Calculated maximum zone-centre phonon frequency without LO shift, density and minimum optical phonon frequency of crystals that contain indium

The following table gives maximum zone-centre phonon frequency without LO shift, density and minimum optical phonon frequency for 10 crystals that contain indium. The values were obtained from r2SCAN+D4 calculations performed with the unnamed plane-wave code.

\begin{tabular}{lrrr}
\hline
crystal & max. phonon at Γ, no LO shift (cm⁻¹) & density (g/cm³) & min. optical phonon at Γ (cm⁻¹) \\
\hline
Mg2InAgS4 (I-42m) & 351 & 3.55 & 58.21 \\
NaInBr4 (P3m1) & 183 & 4.59 & 36.76 \\
AlInSbAs (P3m1) & 349 & 4.92 & 46.04 \\
GaIn2Sb2P (P3m1) & 308 & 5.38 & 36.66 \\
InB3As4 (P-43m) & 605 & 5.46 & 81.10 \\
InAlN2 (P3m1) & 731 & 5.50 & 150.80 \\
GaInN2 (P-4m2) & 637 & 6.66 & 151.21 \\
ZnIn2O4 (spinel) & 602 & 6.76 & 79.30 \\
In2CdO4 (spinel) & 609 & 6.98 & 85.28 \\
InAg3 (Cu3Au type) & 153 & 10.06 & 93.60 \\
\hline
\end{tabular}

The highest density in the table belongs to InAg3 (10.06 g/cm³). The lowest belongs to Mg2InAgS4 (3.55 g/cm³). In general, the minimum optical phonon frequency is higher where the density is higher, although the trend is not strict. The tendency does not hold for GaIn2Sb2P compared with Mg2InAgS4. Although the density of GaIn2Sb2P is higher, 5.38 g/cm³ as opposed to 3.55 g/cm³, its minimum optical phonon frequency of 36.66 cm⁻¹ is lower than the 58.21 cm⁻¹ of Mg2InAgS4. InB3As4 (density 5.46 g/cm³, minimum optical phonon frequency 81.10 cm⁻¹) and InAlN2 (density 5.50 g/cm³, minimum optical phonon frequency 150.80 cm⁻¹) are nearly matched in the first property and distinct in the second.

Not all of the crystals considered here are necessarily obtainable, as calculations of this kind cannot show this. Some exist only as computed structures.